None of the numbers below were measured. The mean nearest-neighbour distance and density of these 8 crystals of three elements were calculated with PET-OMAD-S+D3(BJ) in UPET. The mean atomic mass is not a calculated result. It follows directly from each crystal's formula.

```
crystal           mean nearest-neighbour distance (Å)  density (g/cm³)  mean atomic mass (u)
GaInSb2 (F-43m)                                  2.67            5.845                107.02
In8Se5S3 (Cm)                                    2.56            5.554                 88.10
Ga2In3As5 (Imm2)                                 2.49            5.677                 85.85
GaInP2 (I-42d)                                   2.38            4.659                 61.62
La2Ti2O7 (Fd-3m)                                 2.04            5.816                 44.14
GaAlN2 (R3m)                                     1.90            4.819                 31.18
ZnSiN2 (R3m)                                     1.77            4.916                 30.37
NaMgP (P6_3mc)                                   2.61            1.869                 26.09
```

No crystal in the table exceeds the density of GaInSb2, at 5.845 g/cm³, and none falls below that of NaMgP, at 1.869 g/cm³. Look down the table and a trend appears: crystals whose mean atomic mass is higher usually have a density that is higher. The trend does not hold for In8Se5S3 and La2Ti2O7. With 88.10 u against 44.14 u, In8Se5S3 is the one whose mean atomic mass is higher, but its density is lower (5.554 g/cm³ against 5.816 g/cm³). At first glance In8Se5S3 should be the denser crystal, since its atoms are heavier than those of La2Ti2O7. But each atom also has more space, 26.34 Å³ compared with 12.60 Å³. Because density is mean atomic mass over volume per atom, that larger volume is what puts In8Se5S3 behind.